We calculated the electron affinity, band gap and ionisation energy of 11 sheets that contain selenium with r2SCAN in GPAW 26.7.0, and the results are listed below. The atomic positions and cell shapes were relaxed in advance, using PBEsol.

```
crystal   electron affinity (eV)  band gap (eV)  ionisation energy (eV)
SnSe                        3.27           1.00                     4.3
MgAl2Se4                    3.20           1.97                     5.2
MgBi2Se4                    4.18           1.12                     5.3
HfPtSe4                     4.93           0.40                     5.3
InSe                        3.55           2.12                     5.7
GeSnSe4                     5.53           0.47                     6.0
HgSbSe2S                    4.93           1.11                     6.0
GaSe                        3.42           2.70                     6.1
In3Se2S                     4.14           2.25                     6.4
In2Se3                      5.77           0.75                     6.5
Sc2Se3                      4.92           1.70                     6.6
```

As a rule of thumb, the band gap tends to be smaller where the electron affinity is larger. There are exceptions. Not every crystal fits, though. In3Se2S has a larger electron affinity than SnSe (4.14 eV against 3.27 eV), yet a larger band gap (2.25 eV against 1.00 eV). GaSe and MgAl2Se4 also go against the trend: GaSe has the larger electron affinity (3.42 eV against 3.20 eV), yet its band gap of 2.70 eV is larger than the 1.97 eV of MgAl2Se4. With electron affinity values of 4.18 eV and 4.14 eV, MgBi2Se4 and In3Se2S are hard to tell apart, but their band gap of 1.12 eV and 2.25 eV sets them clearly apart. The electron affinity ranges from 3.20 eV for MgAl2Se4 up to 5.77 eV for In2Se3.